Calculations with PBE in Quantum ESPRESSO have given us the mean nearest-neighbour distance, density of states near the Fermi level, formation energy and density of 11 crystals that contain copper, which are set out in the table below.

| crystal | mean nearest-neighbour distance (Å) | DOS within 0.2 eV of the Fermi level (states/eV per atom) | formation energy (eV/atom) | density (g/cm³) |
|---|---|---|---|---|
| CuRh (NiAs type) | 2.64 | 1.43 | 0.0813 | 10.43 |
| CuRh3 (Pmmm) | 2.66 | 1.37 | 0.0493 | 11.34 |
| CoCu2Pt (Cmmm) | 2.59 | 1.13 | 0.0631 | 12.30 |
| Fe5CuRh4 (P4/m) | 2.57 | 0.94 | 0.0003 | 9.40 |
| LaCu2 (P6/mmm) | 2.72 | 0.64 | −0.2238 | 7.06 |
| Ta2AlCu (Pmmm) | 2.78 | 0.52 | −0.0727 | 11.79 |
| MgCuPI (Pmm2) | 2.46 | 0.49 | −0.2929 | 3.88 |
| CuPt (Cmmm) | 2.61 | 0.44 | −0.0980 | 15.18 |
| MgCuPBr (Pmm2) | 2.39 | 0.30 | −0.4428 | 3.41 |
| LiCu2P2 (I4/mmm) | 2.39 | 0.20 | −0.3355 | 4.50 |
| BaCuP (P6_3/mmc) | 2.74 | 0.16 | −0.7646 | 5.43 |

Of all the entries, CuRh shows the highest density of states near the Fermi level, namely 1.43 states/eV per atom, and BaCuP the lowest, namely 0.16 states/eV per atom. Looking across the table, the density of states near the Fermi level and the formation energy mostly move together, so that a higher density of states near the Fermi level usually comes with a higher formation energy.

The comparison between CuRh3 and CoCu2Pt runs the other way. Although the density of states near the Fermi level of CuRh3 is higher, at 1.37 states/eV per atom against 1.13 states/eV per atom, its formation energy is lower, at 0.0493 eV/atom against 0.0631 eV/atom. Taking the mean density of states near the Fermi level separately, we obtain 1.25 states/eV per atom for the 3 crystals that contain rhodium and 0.48 states/eV per atom for all others.